I calculated the minimum optical phonon frequency and formation energy for 10 crystals of space group P4/mmm with PBEsol, using GPAW, and list the results below. Unlike the other columns, the mean atomic mass is fixed by the formula.

```json
[
  {"crystal": "HfV3N4", "min. optical phonon at Γ (cm⁻¹)": -99.42, "mean atomic mass (u)": 48.4, "formation energy (eV/atom)": -1.24},
  {"crystal": "Al3Cu", "min. optical phonon at Γ (cm⁻¹)": 97.66, "mean atomic mass (u)": 36.1, "formation energy (eV/atom)": -0.10},
  {"crystal": "Fe2CoPd", "min. optical phonon at Γ (cm⁻¹)": 124.66, "mean atomic mass (u)": 69.3, "formation energy (eV/atom)": 0.00},
  {"crystal": "NbCo2Rh", "min. optical phonon at Γ (cm⁻¹)": 158.51, "mean atomic mass (u)": 78.4, "formation energy (eV/atom)": -0.31},
  {"crystal": "Cd2TeSe", "min. optical phonon at Γ (cm⁻¹)": 15.20, "mean atomic mass (u)": 107.8, "formation energy (eV/atom)": -0.33},
  {"crystal": "CaTaNO2", "min. optical phonon at Γ (cm⁻¹)": -287.98, "mean atomic mass (u)": 53.4, "formation energy (eV/atom)": -2.33},
  {"crystal": "Sr2TiPbO6", "min. optical phonon at Γ (cm⁻¹)": -217.77, "mean atomic mass (u)": 52.6, "formation energy (eV/atom)": -2.42},
  {"crystal": "Mg2ZnCdO4", "min. optical phonon at Γ (cm⁻¹)": 111.21, "mean atomic mass (u)": 36.3, "formation energy (eV/atom)": -1.89},
  {"crystal": "NiW", "min. optical phonon at Γ (cm⁻¹)": 174.95, "mean atomic mass (u)": 121.3, "formation energy (eV/atom)": 0.05},
  {"crystal": "SbSe3", "min. optical phonon at Γ (cm⁻¹)": 39.77, "mean atomic mass (u)": 89.7, "formation energy (eV/atom)": 0.10}
]
```

At the top end of minimum optical phonon frequency is NiW with 174.95 cm⁻¹. At the bottom end is CaTaNO2 with -287.98 cm⁻¹. As a rule, a higher minimum optical phonon frequency goes with a higher formation energy in this table, with some exceptions.

NbCo2Rh goes against this. Its minimum optical phonon frequency is higher than that of SbSe3 (158.51 cm⁻¹ against 39.77 cm⁻¹), yet its formation energy is lower (-0.31 eV/atom against 0.10 eV/atom). Taking only the 3 crystals that contain oxygen, the mean minimum optical phonon frequency is -131.51 cm⁻¹, compared with 73.05 cm⁻¹ for all other entries. A negative frequency in the table below is an imaginary one, and it shows that the structure is not stable in this arrangement. Calculations of this kind do not show whether all of these crystals can be made, and some of them exist only on paper.